The table below covers 12 crystals that contain copper. Its columns give the net spin moment per atom and degree of spin polarisation near the Fermi level. None of these values was measured. They come from LDA calculations in SIESTA. We did not relax the structures with the same method. That step was done with PBEsol. The mean atomic mass is not a calculated result. It follows from the formula.

```
crystal        structure  net moment per atom (μB)  mean atomic mass (u)  degree of spin polarisation (%)
Co7Cu             P4/mmm                      1.39                 59.51                            69.27
CoNi2Cu             C2/m                      0.67                 59.97                            67.77
Co6CuPd             Pmm2                      1.22                 65.45                            64.97
Co3Cu3Pt2           P4mm                      0.69                 94.70                            52.32
CoNi2Cu2             R3m                      0.42                 60.68                            51.48
AlCoCuIr           I-4m2                      0.38                 85.42                            37.75
FeCo3Cu3Mo         P-4m2                      0.52                 64.90                            36.67
AlGaCo2Cu2Ru2       P4mm                      0.37                 67.98                            36.08
TiCu2Au           P4/mmm                      0.05                 92.98                             8.39
TiCu2Pd           P4/mmm                      0.06                 70.34                             5.03
CsVCuN2            P-4m2                      0.05                 55.08                             1.44
HfTiCu3             P4mm                      0.02                 83.40                             0.86
```

Crystals with a higher degree of spin polarisation near the Fermi level tend to have a larger net spin moment per atom as well. The tendency does not always hold. For CoNi2Cu the degree of spin polarisation near the Fermi level is 67.77 %, for Co6CuPd it is 64.97 %. The net spin moment per atom of CoNi2Cu is 0.67 μB, which is smaller than the 1.22 μB of Co6CuPd. The net spin moment per atom spans a range from 0.02 μB for HfTiCu3 to 1.39 μB for Co7Cu. The mean net spin moment per atom is 0.71 μB for the 8 crystals that contain cobalt. It is 0.04 μB for all the others.